For 10 crystals of space group P4/mmm, we calculated the Fermi velocity and mean nearest-neighbour distance with PBE in Quantum ESPRESSO, and the results are collected below. The mean atomic mass depends only on the formula, so it is not an outcome of the calculations.

| crystal | mean Fermi velocity (×10⁵ m/s) | mean nearest-neighbour distance (Å) | mean atomic mass (u) |
|---|---|---|---|
| La2ZnPd | 3.713 | 3.211 | 112.41 |
| Ta2PtW | 3.844 | 2.806 | 185.20 |
| CuPt | 4.068 | 2.664 | 129.31 |
| GaCuO2 | 4.082 | 2.065 | 41.32 |
| TiCrN2 | 5.357 | 2.089 | 31.97 |
| CuMo | 5.550 | 2.589 | 79.75 |
| Zn2NiPd | 5.759 | 2.554 | 73.97 |
| CaCuO2 | 6.585 | 2.083 | 33.91 |
| AlIn3 | 9.802 | 3.166 | 92.86 |
| TeSe | 14.162 | 3.015 | 103.29 |

Of all the entries, La2ZnPd comes out with the largest mean nearest-neighbour distance (3.211 Å) and GaCuO2 with the smallest mean nearest-neighbour distance (2.065 Å). The mean nearest-neighbour distance and the mean atomic mass go roughly together in this table, in that a larger mean nearest-neighbour distance usually comes with a higher mean atomic mass. One exception is AlIn3 against CuPt: AlIn3 has the larger mean nearest-neighbour distance (3.166 Å against 2.664 Å), yet its mean atomic mass is lower, at 92.86 u compared with 129.31 u. The same happens with La2ZnPd and Ta2PtW: La2ZnPd has the larger mean nearest-neighbour distance (3.211 Å vs 2.806 Å), while its mean atomic mass (112.41 u) is lower than that of Ta2PtW (185.20 u).